**Table of ionisation energy and band gap for films with (11-20) faces that contain selenium**

The ionisation energy and band gap listed here for 13 films with (11-20) faces that contain selenium are calculated values (LDA, CP2K). The calculations use structures relaxed previously with PBEsol.

| crystal | crystal structure | film | ionisation energy (eV) | band gap (eV) |
|---|---|---|---|---|
| MgCdSeS(11-20) | R3m | 4.2 Å | 6.4 | 2.6 |
| Zn2SeS(11-20) | R3m | 5.8 Å | 5.9 | 2.1 |
| Zn2Hg3Te4Se(11-20) | R3m | 4.4 Å | 5.4 | 1.8 |
| Sc2SeSO(11-20) | P6_3mc | 3.6 Å | 6.0 | 1.8 |
| Zn4CdSe5(11-20) | R3m | 8.1 Å | 5.8 | 1.7 |
| Zn3Hg2SeS4(11-20) | – | 8 Å, Se at the surface | 5.8 | 1.5 |
| ZnCd3Se4(11-20) | P3m1 | 10.5 Å | 5.8 | 1.4 |
| Pb5TeSe4(11-20) | R-3m | 4.4 Å | 5.1 | 1.3 |
| Pb5Se2S3(11-20) | R-3m | 8.5 Å | 4.8 | 1.0 |
| Sn2TeSe(11-20) | R-3m | 4.3 Å | 5.0 | 1.0 |
| MnZnSe2(11-20) | P3m1 | 6.1 Å | 5.0 | 0.4 |
| MnCdSeS(11-20) | R3m | 3.8 Å | 4.9 | 0.4 |
| MnHgTeSe(11-20) | P3m1 | 6.6 Å | 4.9 | 0.2 |

On the whole, the band gap is larger for crystals whose ionisation energy is higher. The tendency fails for Zn3Hg2SeS4(11-20) compared with Zn2Hg3Te4Se(11-20). Its ionisation energy is higher (5.8 eV against 5.4 eV), but its band gap is smaller (1.5 eV against 1.8 eV). The ionisation energy ranges from 4.8 eV for Pb5Se2S3(11-20) to 6.4 eV for MgCdSeS(11-20).